For 14 crystals of space group P-6m2 I ran PET-MAD-S 1.6 calculations in UPET. The table shows the resulting minimum optical phonon frequency and volume per atom.

| crystal | min. optical phonon at Γ (cm⁻¹) | volume per atom (Å³) |
|---|---|---|
| Sc2TaBiN4 | −31.83 | 12.2 |
| RuMoGe | 94.10 | 14.6 |
| ZrV9 | −124.14 | 14.6 |
| Ti4InSnC2 | 64.48 | 15.0 |
| MgTi4InC2 | 76.94 | 15.1 |
| ZrW9 | −43.81 | 16.8 |
| InCu3PdBi | −50.30 | 17.0 |
| NaNbSeS | 47.48 | 19.1 |
| Na6PN | 54.22 | 19.6 |
| Be3GaBi2P | −210.02 | 20.3 |
| InAg2Sn | 40.76 | 21.3 |
| La2AlAs3 | −37.03 | 26.1 |
| Na6BiSb | 35.77 | 29.9 |
| BaAlSn | 12.09 | 32.5 |

For these entries the minimum optical phonon frequency and the volume per atom look unrelated, at least without a clear trend one way or the other.

I should point out the negative entries in the table. They are imaginary phonon frequencies, and they show that the structure is not stable in this form.